Formation energy, volume per atom and density of crystals of three elements

For 16 crystals of three elements, I calculated formation energy, volume per atom and density with PET-OMAD-S in UPET, and the table collects them. Unlike the other columns, the mean atomic mass follows from the formula alone.

| crystal | formation energy (eV/atom) | volume per atom (Å³) | mean atomic mass (u) | density (g/cm³) |
|---|---|---|---|---|
| Mg2SeS (P3m1) | -1.314 | 24.273 | 39.9 | 2.7 |
| Ga3B2P5 (R3m) | -0.186 | 16.462 | 38.6 | 3.9 |
| SiGe2Sn (R3m) | 0.075 | 24.721 | 73.0 | 4.9 |
| HfTi3C4 (P-43m) | -0.131 | 13.523 | 46.3 | 5.7 |
| Zr4SiC (Imma) | -0.424 | 19.583 | 67.5 | 5.7 |
| Ge3SnSe4 (Cmmm) | -0.282 | 22.641 | 81.6 | 6.0 |
| Ti3Nb3C4 (P3m1) | -0.613 | 12.602 | 47.0 | 6.2 |
| HfTi3Se8 (P-43m) | -0.824 | 21.143 | 79.5 | 6.2 |
| Ga2In3N5 (Cm) | -0.213 | 13.747 | 55.4 | 6.7 |
| MgHfH3 (Cmcm) | -0.242 | 9.938 | 41.2 | 6.9 |
| TaNb3Sb4 (Pmm2) | -0.185 | 20.745 | 118.3 | 9.5 |
| HgBiAs (R3m) | 0.075 | 27.294 | 161.5 | 9.8 |
| HfMoSi (P-62m) | -0.721 | 16.137 | 100.8 | 10.4 |
| Hf2InC (P6_3/mmc) | -0.773 | 17.214 | 121.0 | 11.7 |
| ZrTa2C3 (P2/m) | -0.814 | 11.433 | 81.5 | 11.8 |
| Hf3Ta2N5 (C2/m) | -1.607 | 10.976 | 96.7 | 14.6 |

The highest density in the table belongs to Hf3Ta2N5 at 14.6 g/cm³, and the lowest to Mg2SeS at 2.7 g/cm³. Crystals with a higher density mostly have a higher mean atomic mass as well, though not in every case. Against the tendency, MgHfH3 and SiGe2Sn stand the other way round in mean atomic mass: MgHfH3 has the higher density (6.9 g/cm³ vs. 4.9 g/cm³), but a mean atomic mass of 41.2 u, which is lower than 73.0 u. Density is mean atomic mass over volume per atom. For SiGe2Sn the volume per atom is 24.721 Å³, for MgHfH3 it is 9.938 Å³, and this difference is large enough that SiGe2Sn comes out less dense despite its heavier atoms. The 3 crystals that contain tantalum have a mean density of 12.0 g/cm³, the others one of 6.7 g/cm³.